### Volume per atom, minimum direct gap and effective electron mass of crystals of space group P4/mmm

For 6 crystals of space group P4/mmm, the volume per atom, minimum direct gap and effective electron mass were calculated with PBEsol. The calculations were done in the unnamed plane-wave code. The table shows the results. The calculations did not produce the mean atomic mass. It was worked out from the formula.

```
crystal      mean atomic mass (u)  volume per atom (Å³)  minimum direct gap (eV)  electron mass (mₑ)
Ba2AlSbO6                   51.94                  12.7                     0.87               0.233
HfGe2SnO6                   53.85                  13.2                     1.65               0.283
Ba2CaTi3O9                  40.16                  12.1                     2.03               0.563
Ba4Zr3TiO12                 53.14                  14.1                     2.04               0.701
CaHf2PbO6                   70.03                  13.7                     3.45               0.622
YInF6                       39.71                  19.1                     4.88               0.569
```

Most crystals with a larger minimum direct gap also show a larger volume per atom. This does not have to hold for every pair. Comparing Ba2CaTi3O9 and Ba2AlSbO6 shows an exception. The minimum direct gap is larger for Ba2CaTi3O9 (2.03 eV) than for Ba2AlSbO6 (0.87 eV). The volume per atom, however, is smaller for Ba2CaTi3O9 (12.1 Å³) than for Ba2AlSbO6 (12.7 Å³).